## The elastic constant C12 and mean nearest-neighbour distance of crystals of space group R3m compared

In the table that follows, each of 9 crystals of space group R3m is listed with its elastic constant C12 and mean nearest-neighbour distance, as calculated in UPET 0.3.1 with PET-OMAD-S.

| crystal | C12 (GPa) | mean nearest-neighbour distance (Å) |
|---|---|---|
| B5As2PN2 | 177.60 | 1.755 |
| TaNb2WB4 | 125.43 | 2.264 |
| ZnGeSeC | 50.81 | 2.116 |
| Al4GaAs2P3 | 50.34 | 2.389 |
| Mg2Cd6Se5S3 | 46.65 | 2.737 |
| Cd2SnPb2S5 | 43.14 | 2.809 |
| AlTlAsP | 41.71 | 2.489 |
| ZnHgTeS | 38.42 | 2.448 |
| Si5Pb3 | 37.05 | 2.487 |

The mean nearest-neighbour distance ranges from 1.755 Å for B5As2PN2 up to 2.809 Å for Cd2SnPb2S5. If we order the crystals by elastic constant C12, the mean nearest-neighbour distance mostly decreases along the list, so a higher elastic constant C12 tends to come with a smaller mean nearest-neighbour distance.

One exception is Mg2Cd6Se5S3 compared with ZnHgTeS. Its elastic constant C12 of 46.65 GPa exceeds the 38.42 GPa of ZnHgTeS, while its mean nearest-neighbour distance of 2.737 Å is larger than the 2.448 Å of ZnHgTeS. Likewise, Cd2SnPb2S5 has a higher elastic constant C12 than Si5Pb3 (43.14 GPa versus 37.05 GPa), but its mean nearest-neighbour distance is larger, with 2.809 Å for Cd2SnPb2S5 compared with 2.487 Å for Si5Pb3.